The table below lists the electron affinity, minimum direct gap and surface energy of 6 films with (110) faces, all calculated with PBEsol in VASP.

```
crystal	crystal structure	film	electron affinity (eV)	minimum direct gap (eV)	surface energy (J/m²)
Pb5TeS4(110)	I4/m	13.4 Å	3.537	0.87	0.35
InP(110)	zinc blende	10.4 Å	4.190	1.12	0.69
MgTe(110)	rock salt	12.5 Å	4.214	0.59	0.56
LiAlF4(110)	P-43m	5.9 Å	3.007	6.92	0.28
Rb2Se3(110)	Cmc2_1	12.5 Å	3.021	0.93	0.18
ZrO2(110)	I4_1/amd	4.2 Å	2.553	2.74	1.80
```

As a rule, though with exceptions, the minimum direct gap is smaller where the electron affinity is larger. InP(110) and Pb5TeS4(110) go against this. InP(110) has the larger electron affinity of the two (4.190 eV against 3.537 eV), yet its minimum direct gap is larger: 1.12 eV against 0.87 eV. Look at LiAlF4(110) and Rb2Se3(110): electron affinity of 3.007 eV and 3.021 eV, nearly equal, minimum direct gap of 6.92 eV and 0.93 eV, clearly not. Of all the crystals here, MgTe(110) has the smallest minimum direct gap, 0.59 eV, and LiAlF4(110) the largest, 6.92 eV.